Volume per atom and formation energy of crystals that contain sulfur

Here we have 6 crystals that contain sulfur, and for each one the volume per atom and formation energy were calculated with SevenNet-l3i5+D3(BJ), using SevenNet.

| crystal | structure | volume per atom (Å³) | formation energy (eV/atom) |
|---|---|---|---|
| Mg5ZnHg4Te6S4 | Pm | 29.216 | -0.570 |
| Mg3Se2S | I-4m2 | 24.612 | -1.312 |
| Mg7ZnTeSeS6 | Cm | 23.462 | -1.275 |
| S3Cl2 | P2_1/c | 22.873 | -0.209 |
| CSO | R3m | 21.029 | -0.526 |
| Al2CS | R3m | 15.223 | -0.514 |

If you run down the column, S3Cl2 has the highest formation energy at -0.209 eV/atom, and Mg3Se2S has the lowest at -1.312 eV/atom. On the whole, the larger the volume per atom, the lower the formation energy, as a rule rather than without fail. An exception is Mg5ZnHg4Te6S4: its volume per atom is larger than that of Mg3Se2S (29.216 Å³ against 24.612 Å³), yet its formation energy is higher (-0.570 eV/atom against -1.312 eV/atom).